Point defects in crystals that contain oxygen: change in volume per atom, maximum gap near the Fermi level and distance to the site's neighbours

For 10 point defects in crystals that contain oxygen I calculated the change in volume per atom, maximum gap near the Fermi level and distance to the site's neighbours with PBEsol, running the calculations in the unnamed code. The table lists the results.

```
crystal,crystal structure,defect,change in volume (%),max. gap near the Fermi level (eV),mean distance to neighbours (Å)
Si3GeO8,Immm,"Ga-doped, cell of 48 atoms",0.52,3.974,1.917
Ta2O5,Cmmm,8.33% Bi,1.31,1.602,2.073
HfO2,rutile,25% N,3.24,2.051,2.162
Bi2SeO2,I4/mmm,"Ga-doped, cell of 25 atoms",-0.87,0.522,1.900
ZrHfO4,I-4m2,"Ta-doped, cell of 30 atoms",-0.76,3.935,2.008
Sr3V2O8,R-3m,12.5% Sn,2.01,3.470,1.935
HfNb3O6,R-3,"Se-doped, cell of 40 atoms",2.36,0.837,2.525
In2Si2O7,C2/m,"Br-doped, cell of 44 atoms",4.32,2.444,2.278
MgZn2O3,Cm,25% In,7.06,0.682,2.141
ZnO,rock salt,"Se-doped, cell of 54 atoms",3.25,0.499,2.362
```

The change in volume per atom is largest for MgZn2O3 with 25% In, at 7.06 %, and smallest for Ga-doped Bi2SeO2, at −0.87 %. Crystals with a larger change in volume per atom mostly have a larger distance to the site's neighbours as well. Compare MgZn2O3 with 25% In with Se-doped HfNb3O6. With 7.06 % against 2.36 %, MgZn2O3 with 25% In has a larger change in volume per atom, yet its distance to the site's neighbours of 2.141 Å is smaller than the 2.525 Å of Se-doped HfNb3O6.